Films with (11-20) faces, calculated band gap, ionisation energy and electron affinity

We calculated band gap, ionisation energy and electron affinity for 12 films with (11-20) faces with PBEsol, using GPAW 26.7.0. The table gives the results. Before the calculations, each structure was relaxed with r2SCAN.

```
crystal            crystal structure             film  band gap (eV)  ionisation energy (eV)  electron affinity (eV)
Si5Sn(11-20)                    P3m1  4.0 Å, H-capped           2.08                    4.98                    2.90
HfSiC2(11-20)                    R3m            6.6 Å           0.76                    3.84                    3.08
Ga2AsN(11-20)                   P3m1            3.6 Å           2.09                    5.24                    3.15
KBiS2(11-20)                    R-3m           10.4 Å           1.14                    4.35                    3.21
ZnBeCdSe3(11-20)                P3m1            4.0 Å           2.69                    6.01                    3.32
AlInAsP(11-20)                  P3m1            8.2 Å           1.69                    5.40                    3.71
GaInSbP(11-20)                  P3m1            8.4 Å           1.00                    4.78                    3.78
Al2SbP(11-20)                    R3m           12.4 Å           0.60                    4.91                    4.31
Si3Ge2SnC2(11-20)               P3m1            7.2 Å           0.34                    4.77                    4.43
AlSb(11-20)                 wurtzite            6.5 Å           0.63                    5.13                    4.50
ZnHgTeSe(11-20)                 P3m1           12.9 Å           0.69                    5.29                    4.60
ZnCdO2(11-20)                   P3m1           10.1 Å           0.62                    5.70                    5.08
```

ZnCdO2(11-20) has the largest electron affinity in the table, 5.08 eV. The smallest electron affinity, 2.90 eV, belongs to Si5Sn(11-20). In most cases, the band gap decreases as the electron affinity increases. The trend does not hold for ZnBeCdSe3(11-20) and HfSiC2(11-20). With 3.32 eV against 3.08 eV, the electron affinity of ZnBeCdSe3(11-20) is larger, while its band gap, 2.69 eV against 0.76 eV, is larger. The tendency also fails for ZnHgTeSe(11-20) and Al2SbP(11-20). With electron affinity values of 4.60 eV and 4.31 eV, ZnHgTeSe(11-20) has the larger electron affinity, yet its band gap, 0.69 eV, is larger than that of Al2SbP(11-20), 0.60 eV.